### Indium vacancies: maximum atomic spin moment and maximum gap near the Fermi level

For 6 indium vacancies, the maximum atomic spin moment and maximum gap near the Fermi level given here were calculated with r2SCAN, using VASP. The crystal structures had been relaxed with PBE before these calculations.

```
crystal    crystal structure                                      defect  max. spin moment of an atom (μB)  max. gap near the Fermi level (eV)
LiInSe2               Pna2_1                In vacancy, cell of 31 atoms                             0.273                                1.44
In2O3                   Ia-3  In vacancy (site 1 of 2), cell of 39 atoms                             0.479                                1.16
InPS4                    I-4                In vacancy, cell of 29 atoms                             0.255                                1.00
Al2InN3                   Cm  In vacancy (site 2 of 2), cell of 35 atoms                             0.486                                0.99
InCuO2                  R-3m                In vacancy, cell of 27 atoms                             0.326                                0.91
AlInCu2O4               Pnnm                In vacancy, cell of 31 atoms                             0.304                                0.88
```

The In vacancy in LiInSe2 shows the largest maximum gap near the Fermi level in the table (1.44 eV), while the smallest belongs to the In vacancy in AlInCu2O4 (0.88 eV). In this table, the maximum gap near the Fermi level and the maximum atomic spin moment show no clear relation to each other. Although their maximum gaps near the Fermi level are close (1.00 eV for the In vacancy in InPS4, 0.99 eV for the In vacancy in Al2InN3), the maximum atomic spin moments of the In vacancy in InPS4 and the In vacancy in Al2InN3 differ clearly: 0.255 μB against 0.486 μB.